We computed the effective hole mass, electron affinity, ionisation energy and effective electron mass of 8 sheets that contain sulfur with LDA in GPAW. The values are listed below. We did not relax the structures again. They had already been relaxed with PBE+D3(BJ).

```
crystal          form  hole mass (mₑ)  electron affinity (eV)  ionisation energy (eV)  electron mass (mₑ)
HfSn2S6      2 layers           0.374                   5.957                     6.7               1.164
Sb2S3        2 layers           0.904                   5.461                     5.9               0.142
HfS2     single layer           0.235                   5.435                     6.5               0.398
SnS2         5 layers           1.750                   5.414                     6.6               0.375
HfS3         2 layers           0.458                   5.178                     6.0               0.408
GaInS2       2 layers           3.226                   4.929                     6.3               0.196
Sb6Te8S      2 layers           0.215                   4.399                     4.8               0.092
WS2          2 layers           0.893                   4.210                     5.5               0.593
```

Looking down the table, one sees that the ionisation energy mostly follows the electron affinity: crystals with a larger electron affinity usually have a higher ionisation energy. The trend does not hold for Sb2S3 and SnS2. Although Sb2S3 has the larger electron affinity of the two (5.461 eV against 5.414 eV), its ionisation energy is lower than that of SnS2 (5.9 eV against 6.6 eV). The highest ionisation energy in the table belongs to HfSn2S6, with 6.7 eV, and the lowest ionisation energy to Sb6Te8S, with 4.8 eV.